## Point defects in crystals that contain nickel: maximum atomic spin moment and distance to the site's neighbours

Below are 8 point defects in crystals that contain nickel with their maximum atomic spin moment and distance to the site's neighbours, all computed at the rev-vdW-DF2 level using VASP 6.6.1.

```
crystal   crystal structure                                                                  defect  max. spin moment of an atom (μB)  mean distance to neighbours (Å)
NiTeSe                 P3m1                                              Fe-doped, cell of 27 atoms                               0.6                           2.4547
NiO               rock salt                                              Sb-doped, cell of 32 atoms                               1.4                           2.0728
NiCl2                  R-3m                        12.5% Se, −2% biaxial strain in the (0001) plane                               1.4                           2.3777
NiH2O2                P-3m1                      5.56% N, +0.75% biaxial strain in the (0001) plane                               1.6                           1.0334
Co2NiPt                Pmmm                                                                  25% Zn                               1.7                           2.5848
NiPtTe2                 R3m                        14.3% Fe, +1% biaxial strain in the (0001) plane                               2.3                           2.5762
NiTe2                  C2/m  Cr-doped, −0.75% biaxial strain in the (10-10) plane, cell of 24 atoms                               2.7                           2.6521
Ni2SbTe2           P6_3/mmc                                                                8.33% Mn                               2.8                           2.6564
```

On the whole, entries whose maximum atomic spin moment is larger also show a larger distance to the site's neighbours. Compare NiH2O2 with 5.56% N and Fe-doped NiTeSe: NiH2O2 with 5.56% N has the larger maximum atomic spin moment, 1.6 μB against 0.6 μB, yet its distance to the site's neighbours of 1.0334 Å is smaller than the 2.4547 Å found for Fe-doped NiTeSe.